### Gap between filled and empty levels, distance to the site's neighbours and change in volume per atom for a set of antimony-doped crystals that contain nitrogen

For each of 11 antimony-doped crystals that contain nitrogen, gap between filled and empty levels, distance to the site's neighbours and change in volume per atom are given. These were obtained with r2SCAN, run in VASP.

| crystal | crystal structure | defect | gap between filled and empty levels (eV) | mean distance to neighbours (Å) | change in volume (%) |
|---|---|---|---|---|---|
| Si2N2O | Cmc2_1 | Sb-doped, cell of 30 atoms | 1.006 | 2.03 | 3.2 |
| Sn3N4 | Fd-3m | Sb-doped, cell of 28 atoms | 0.000 | 2.12 | 1.2 |
| Si2GeN4 | Pm | Sb-doped, cell of 28 atoms | 0.788 | 2.01 | 3.0 |
| Si3Ge3N8 | Imm2 | Sb-doped, cell of 28 atoms | 0.000 | 2.07 | 3.7 |
| Al5GaAs3P2N | Cm | Sb-doped, cell of 36 atoms | 0.158 | 2.55 | 2.3 |
| Ge3N4 | P6_3/m | Sb-doped, cell of 28 atoms | 0.000 | 2.04 | 3.0 |
| CuPN2 | I-42d | Sb-doped, cell of 40 atoms | 1.376 | 1.97 | 3.6 |
| Hf3N4 | I-43d | Sb-doped, cell of 28 atoms | 0.000 | 2.39 | 1.7 |
| SiGeSnN4 | Imma | Sb-doped, cell of 28 atoms | 0.000 | 2.10 | 3.2 |
| Sr2SiCN4 | C2/m | Sb-doped, cell of 32 atoms | 0.643 | 1.90 | 0.8 |
| Si3N4 | P6_3/m | Sb-doped, cell of 28 atoms | 0.174 | 2.03 | 4.2 |

The distance to the site's neighbours of Sb-doped Si2N2O (2.03 Å) is close to that of Sb-doped Ge3N4 (2.04 Å). Their gap between filled and empty levels, however, is 1.006 eV and 0.000 eV respectively. Where the distance to the site's neighbours is larger, the gap between filled and empty levels is usually smaller. Against this trend, the gap between filled and empty levels of Sb-doped Al5GaAs3P2N (0.158 eV) is larger than that of Sb-doped Si3Ge3N8 (0.000 eV), even though the distance to the site's neighbours of Sb-doped Al5GaAs3P2N (2.55 Å) is larger than that of Sb-doped Si3Ge3N8 (2.07 Å). Another exception is given by Sb-doped Si2N2O and Sb-doped Sr2SiCN4. The distance to the site's neighbours of Sb-doped Si2N2O is larger, at 2.03 Å against 1.90 Å, but its gap between filled and empty levels of 1.006 eV is larger than that of Sb-doped Sr2SiCN4, which is 0.643 eV.